Table below has 9 point defects in crystals that contain lutetium. Columns: density of states near the Fermi level and distance to the site's neighbours. All values calculated with r2SCAN in VASP.

```
crystal  crystal structure                      defect  DOS within 0.4 eV of the Fermi level (states/eV per atom)  mean distance to neighbours (Å)
LuB2C2              P4/mbm                       25% N                                                       0.17                             1.53
LuH2              fluorite   Y-doped, cell of 24 atoms                                                       0.19                             2.22
LuBi             rock salt                    12.5% Si                                                       0.19                             2.92
LuRuB4                Pbam                     6.25% C                                                       0.21                             1.74
LuAl3             P6_3/mmc  Pb-doped, cell of 24 atoms                                                       0.31                             3.04
LuAl2          cubic Laves  Ca-doped, cell of 24 atoms                                                       0.45                             3.28
LuInPd               P-62m                    16.7% Sn                                                       0.48                             2.77
LuAu             CsCl type                      25% Zr                                                       0.61                             3.02
LuOs2             P6_3/mmc                      25% Ta                                                       0.86                             3.09
```

Largest value of density of states near the Fermi level is for LuOs2 with 25% Ta (0.86 states/eV per atom). Smallest is for LuB2C2 with 25% N (0.17 states/eV per atom). Most crystals here follow one pattern. The higher the density of states near the Fermi level, the larger the distance to the site's neighbours. A few break it. LuInPd with 16.7% Sn is an exception with respect to Pb-doped LuAl3. Its density of states near the Fermi level is higher (0.48 states/eV per atom against 0.31 states/eV per atom), but its distance to the site's neighbours is smaller (2.77 Å against 3.04 Å).